This table lists the density of states near the Fermi level and work function of 14 films that contain scandium, calculated with PBEsol in VASP 6.6.1. Structural relaxation was carried out separately, with PBE, before the properties were computed.

| crystal | crystal structure | film | DOS within 0.2 eV of the Fermi level (states/eV per atom) | work function (eV) |
|---|---|---|---|---|
| ScHf2(11-20) | – | 10 Å, Sc at the surface | 0.88 | 3.05 |
| Sc2BC2(110) | – | 9 Å, Sc at the surface | 0.32 | 3.37 |
| Sc2Hf3Ta3(0001) | – | 10 Å, Ta at the surface | 1.21 | 3.86 |
| ScCu3(100) | I4/mmm | 7.9 Å | 0.62 | 3.92 |
| ScAgAu(100) | – | 7 Å, Au at the surface | 0.76 | 3.93 |
| ScAgHg(100) | – | 7 Å, Hg at the surface | 0.77 | 4.03 |
| Sc2Zr3Hf3(0001) | – | 10 Å, Zr at the surface | 1.27 | 4.17 |
| ScSb3Te2Se(11-20) | R3m | 10.4 Å | 0.31 | 4.19 |
| ScNi2Si2(100) | I4/mmm | 7.6 Å | 0.72 | 4.50 |
| ScAg2(001) | – | 14 Å, Ag at the surface | 0.72 | 4.52 |
| ScNbRu2(110) | – | 9 Å, Nb at the surface | 0.78 | 4.65 |
| Sc3Cu2Ag4(001) | – | 14 Å, Cu at the surface | 0.78 | 4.69 |
| ScGaBC2(110) | – | 9 Å, Ga at the surface | 0.34 | 4.97 |
| ScBeBC2(110) | – | 9 Å, Be at the surface | 0.44 | 5.55 |

Within the present data, the density of states near the Fermi level gives little indication of the work function. ScBeBC2(110) shows the largest work function in the set, 5.55 eV, while ScHf2(11-20) shows the smallest, 3.05 eV. Averaged over the 3 crystals that contain hafnium, the work function is 3.69 eV, while the remaining crystals average 4.39 eV.